## Calculated values of density and minimum direct gap for crystals of space group Immm that contain oxygen

Calculated density and minimum direct gap of 8 crystals of space group Immm that contain oxygen are collected in the table. All values were obtained with PBEsol in CP2K 2026.2.

| crystal | density (g/cm³) | minimum direct gap (eV) |
|---|---|---|
| SrMg2O3 | 4.2 | 3.21 |
| Zr2HfSiO8 | 6.3 | 2.43 |
| HfSi2SnO8 | 6.5 | 2.37 |
| Si2GeSnO8 | 5.4 | 2.29 |
| Hf2SnO6 | 9.7 | 1.85 |
| Hf2TiO6 | 9.2 | 1.75 |
| Hf2GeO6 | 9.5 | 1.12 |
| Lu2TaN3O | 10.8 | 0.16 |

A higher density is, in most cases, accompanied by a smaller minimum direct gap. The trend does not hold for Zr2HfSiO8 and Si2GeSnO8. Although the density of Zr2HfSiO8 is higher (6.3 g/cm³ compared with 5.4 g/cm³), its minimum direct gap is larger, at 2.43 eV against 2.29 eV. The mean density is 6.1 g/cm³ among the 3 crystals that contain silicon and 8.7 g/cm³ among the rest. Lu2TaN3O has the highest density in the table, and SrMg2O3 has the lowest density.